Crystals of space group P-4m2 that contain nitrogen, lattice parameter a and elastic constant C13

This entry collects lattice parameter a and elastic constant C13 of 6 crystals of space group P-4m2 that contain nitrogen. We calculated everything with PET-OMat-S+D3(BJ), using UPET.

| crystal | a (Å) | C13 (GPa) |
|---|---|---|
| YInN2 | 3.6648 | 102.87 |
| YScN2 | 3.5869 | 116.94 |
| ScInN2 | 3.5015 | 110.92 |
| YGaN2 | 3.4843 | 109.50 |
| Ga3InN4 | 3.2699 | 124.00 |
| InBN2 | 2.9245 | 147.96 |

Elastic constant C13 and lattice parameter a tend to move in opposite directions here: where the elastic constant C13 is higher, the lattice parameter a is mostly smaller. YScN2 and YGaN2 don't fit this. The elastic constant C13 of YScN2 is higher (116.94 GPa vs. 109.50 GPa), but its lattice parameter a of 3.5869 Å is larger than the 3.4843 Å of YGaN2. The elastic constant C13 runs from 102.87 GPa for YInN2 up to 147.96 GPa for InBN2.